Poisson's ratio, Debye temperature and elastic constant C13 of crystals of four elements

What follows is a table of 9 crystals of four elements. The Poisson's ratio, Debye temperature and elastic constant C13 given for each were calculated in UPET 0.3.1 with PET-MAD-S 1.6.

```
crystal            Poisson's ratio  elastic Debye temperature (K)  C13 (GPa)
VWCN (P3m1)                  0.317                         515.56      266.1
NbPtIrRu (P4mm)              0.339                         314.32      174.0
ScAl2In3N6 (P31m)            0.308                         508.84      102.9
TaNb2CN2 (P-6m2)             0.204                         649.08       90.6
CuAuSnBi (P3m1)              0.357                         182.92       59.3
Cd6TeSeS4 (P3m1)             0.368                         193.24       38.4
GaCuTeSe (P3m1)              0.306                         235.24       26.6
Li2AlGaTe4 (I-4)             0.286                         194.50       23.7
NaAgIBr (R3m)                0.344                         150.83       20.1
```

The highest Poisson's ratio in the table belongs to Cd6TeSeS4 (0.368), the lowest to TaNb2CN2 (0.204). The Debye temperature tends to run against the Poisson's ratio. Crystals whose Poisson's ratio is higher mostly show a lower Debye temperature, though not in every case. One departure from the rule is found in VWCN, whose Poisson's ratio of 0.317 is higher than the 0.286 of Li2AlGaTe4, while its Debye temperature of 515.56 K is higher than the 194.50 K of Li2AlGaTe4. The 3 crystals that contain nitrogen have a mean Poisson's ratio of 0.276, the others one of 0.333. In Poisson's ratio, ScAl2In3N6 and GaCuTeSe are almost alike, at 0.308 and 0.306. In Debye temperature they are not: ScAl2In3N6 has 508.84 K, GaCuTeSe has 235.24 K.